Computed values of density, volume per atom and minimum direct gap for crystals of space group R-3m

Calculations with PBE in Quantum ESPRESSO yield the density, volume per atom and minimum direct gap of 7 crystals of space group R-3m, which the table collects. Only the mean atomic mass comes from the formula. It is not an outcome of the calculations.

```
crystal	density (g/cm³)	mean atomic mass (u)	volume per atom (Å³)	minimum direct gap (eV)
SnPbTe2	7.1	145.28	34.04	0.40
SiC	3.0	20.05	11.09	1.84
Na7AgO4	2.2	27.73	20.98	1.03
NaBiSe2	5.9	97.48	27.64	1.28
SrHfN2	8.4	73.53	14.51	0.94
Y2O3	2.8	45.16	26.38	1.94
Zr4HfO10	7.0	46.89	11.12	3.72
```

As a tendency, the mean atomic mass is higher in those crystals whose density is higher. SiC and Na7AgO4 depart from this pattern. The density is higher for SiC (3.0 g/cm³) than for Na7AgO4 (2.2 g/cm³), yet the mean atomic mass of SiC, at 20.05 u, is lower than the 27.73 u found for Na7AgO4. The volume per atom of Na7AgO4 is 20.98 Å³, while that of SiC is 11.09 Å³. This difference outweighs the heavier atoms of Na7AgO4 and makes it the less dense crystal. The density ranges from 2.2 g/cm³ for Na7AgO4 to 8.4 g/cm³ for SrHfN2.